Crystals of space group P-6m2: band gaps

The table lists the band gaps of 13 crystals of space group P-6m2, calculated with PBE0@PBE in GPAW. These calculations were performed on structures that had already been relaxed at the PBEsol level. Unlike the other columns, the mean atomic mass is determined by the composition alone and does not come from the calculations.

\begin{tabular}{lrr}
\hline
crystal & mean atomic mass (u) & band gap (eV) \\
\hline
CaLiAs & 41 & 1.51 \\
K2Be2SbAs & 49 & 1.81 \\
BaLiAs & 73 & 1.87 \\
SrLiAs & 56 & 1.94 \\
Na2Be2SbAs & 43 & 1.96 \\
Mg2PBr & 40 & 2.29 \\
Al2CO & 20 & 3.63 \\
MgZnO2 & 30 & 3.76 \\
Rb2Mg2I3Br3 & 84 & 5.09 \\
CsRbMg2I3Br3 & 89 & 5.17 \\
Cs2Mg2I3Br3 & 93 & 5.33 \\
SrCaO2 & 40 & 5.66 \\
Ca2BrCl3 & 44 & 6.09 \\
\hline
\end{tabular}

Within this set of crystals, the mean atomic mass cannot be inferred from the band gap, since no clear connection between the two is present. Of the crystals listed, 5 contain arsenic. Their mean band gap is 1.82 eV, against 4.63 eV for the remaining entries. No monotonic trend of the band gap is found along the series CaLiAs 1.51 eV, SrLiAs 1.94 eV, BaLiAs 1.87 eV, although only a single element is replaced by the next one down its group.